For 17 crystals of space group Pm-3m, volume per atom and density were computed using RPBE in VASP, and the results are collected below. Mean atomic mass follows from the chemical formula alone and is given for comparison.

| crystal | mean atomic mass (u) | volume per atom (Å³) | density (g/cm³) |
|---|---|---|---|
| Pt | 195.1 | 18.4 | 17.60 |
| Hf | 178.5 | 25.5 | 11.61 |
| Pd | 106.4 | 18.4 | 9.59 |
| Tl | 204.4 | 37.1 | 9.15 |
| Cu | 63.5 | 14.6 | 7.25 |
| Cr | 52.0 | 13.1 | 6.60 |
| Cd | 112.4 | 28.5 | 6.54 |
| Te | 127.6 | 33.6 | 6.30 |
| V | 50.9 | 15.1 | 5.60 |
| Ga | 69.7 | 21.1 | 5.47 |
| Ti3AlN | 36.9 | 14.4 | 4.27 |
| Sc | 45.0 | 27.6 | 2.70 |
| Al | 27.0 | 20.5 | 2.19 |
| Mg | 24.3 | 28.4 | 1.42 |
| Be | 9.0 | 10.5 | 1.42 |
| Ca | 40.1 | 47.1 | 1.41 |
| Na | 23.0 | 44.2 | 0.86 |

The density ranges from 0.86 g/cm³ for Na to 17.60 g/cm³ for Pt. A higher density tends to come with a higher mean atomic mass in this set.

Cu and Te go against this: Cu has the higher density (7.25 g/cm³ against 6.30 g/cm³), yet its mean atomic mass is lower, 63.5 u against 127.6 u. Why Te is less dense than Cu despite heavier atoms: more room per atom. Each atom takes 33.6 Å³ in Te and 14.6 Å³ in Cu. With density equal to mean atomic mass over volume per atom, this is the reason. Hf is a further exception: its density of 11.61 g/cm³ is higher than the 9.15 g/cm³ of Tl, yet its mean atomic mass, 178.5 u, is lower than that of Tl (204.4 u). More room per atom (37.1 Å³ against 25.5 Å³) makes Tl less dense than Hf, even though its atoms are heavier. That follows from density being mean atomic mass divided by volume per atom.